## Calculated band gaps of crystals that contain gallium

For 7 crystals that contain gallium, we calculated the band gaps with PBE, using Quantum ESPRESSO, and gathered the results in the table. Before these calculations, the structures had been relaxed with PBEsol. One property here is not a result of the calculations at all: the mean atomic mass follows from the formula alone.

| crystal | band gap (eV) | mean atomic mass (u) |
|---|---|---|
| GaInSb2 (R3m) | 0.0 | 107.0 |
| Sc2GaN3 (Pm) | 2.5 | 33.6 |
| GaAl3N4 (Cm) | 3.5 | 25.8 |
| AlGa3AsP3 (R3m) | 1.4 | 50.5 |
| GaInSb2 (P-4m2) | 0.0 | 107.0 |
| Ga2B2PN3 (P3m1) | 0.9 | 29.3 |
| GaN (zinc blende) | 1.8 | 41.9 |

Look down the table and a trend appears: crystals whose band gap is larger usually have a mean atomic mass that is lower. Compare GaN with Ga2B2PN3. GaN has a larger band gap, 1.8 eV against 0.9 eV, and still its mean atomic mass, at 41.9 u, is higher than that of Ga2B2PN3, at 29.3 u. Among the 4 crystals that contain nitrogen, the mean band gap is 2.2 eV. The remaining crystals average 0.5 eV. Measured band gaps are usually larger than those calculated with PBE.